## Calculated outward shift of the neighbours, maximum gap near the Fermi level and maximum shift of a host atom for point defects in crystals that contain germanium

Here we look at 9 point defects in crystals that contain germanium. Their outward shift of the neighbours, maximum gap near the Fermi level and maximum shift of a host atom were calculated with PBE, using GPAW 26.7.0, and are given in the table.

\begin{tabular}{lrrrrr}
\hline
crystal & crystal structure & defect & mean outward shift of neighbours (Å) & max. gap near the Fermi level (eV) & max. shift of a host atom (Å) \\
\hline
SiGe5AsP5 & – & P vacancy (site 2 of 5), sheet, cell of 35 atoms & -0.104 & 0.552 & 0.4 \\
GeSnTeSe & R3m & Te-on-Se antisite, cell of 28 atoms & 0.079 & 0.396 & 0.1 \\
SiGe & Imm2 & Ge-on-Si antisite, −1.2\% biaxial strain in the (110) plane, cell of 32 atoms & 0.043 & 0.445 & 0.0 \\
Si3Ge5 & P3m1 & Si-on-Ge antisite (site 1 of 5), cell of 32 atoms & -0.038 & 0.336 & 0.0 \\
Si4Ge & Imma & Si-on-Ge antisite, cell of 30 atoms & -0.042 & 0.518 & 0.0 \\
ZrHfGe2O8 & I-4 & Zr-on-Ge antisite (site 2 of 2), cell of 24 atoms & 0.169 & 3.940 & 0.2 \\
SiGe4SnN8 & C2/m & Si-on-Ge antisite (6-fold site), cell of 28 atoms & -0.069 & 1.223 & 0.1 \\
Si6GeC5 & P31m & Si-on-C antisite (site 2 of 2), cell of 36 atoms & 0.262 & 1.295 & 0.3 \\
SiGe2 & Imm2 & Si-on-Ge antisite (next to 4 Ge), cell of 30 atoms & -0.045 & 0.522 & 0.0 \\
\hline
\end{tabular}

The largest outward shift of the neighbours we found belongs to the Si-on-C antisite in Si6GeC5, at 0.262 Å. The smallest belongs to the P vacancy in SiGe5AsP5, at -0.104 Å. We looked for a link between the maximum gap near the Fermi level and the outward shift of the neighbours, but in this table there is no clear one.